The table below lists the density of states near the Fermi level, density and formation energy of 9 crystals that contain nickel, all calculated with PBEsol in VASP.

| crystal | structure | DOS within 0.2 eV of the Fermi level (states/eV per atom) | density (g/cm³) | formation energy (eV/atom) |
|---|---|---|---|---|
| MnNiGe | P6_3/mmc | 0.673 | 8.60 | -0.26 |
| NiAg2GeO4 | Pmm2 | 0.299 | 7.30 | -0.87 |
| Mn3Co4Ni | Amm2 | 1.630 | 9.51 | 0.02 |
| NaNiO2 | P6_3/mmc | 0.563 | 4.06 | -0.87 |
| FeNiAgPb | P4mm | 1.033 | 11.33 | 0.43 |
| NiPd2RuGe4 | Pm | 0.304 | 9.31 | -0.40 |
| GaNi2Sb | Pmn2_1 | 0.314 | 8.69 | -0.29 |
| Y2AlNi2 | Immm | 0.737 | 5.89 | -0.54 |
| Ga2Ni | P-3m1 | 0.429 | 7.92 | -0.19 |

One trend stands out: when the formation energy is higher, the density is in most cases higher too. Not every pair follows it. Compare Ga2Ni and NiPd2RuGe4: the formation energy of Ga2Ni is -0.19 eV/atom, that of NiPd2RuGe4 is -0.40 eV/atom, but for the density we find 7.92 g/cm³ for Ga2Ni and 9.31 g/cm³ for NiPd2RuGe4, so the density of Ga2Ni is lower.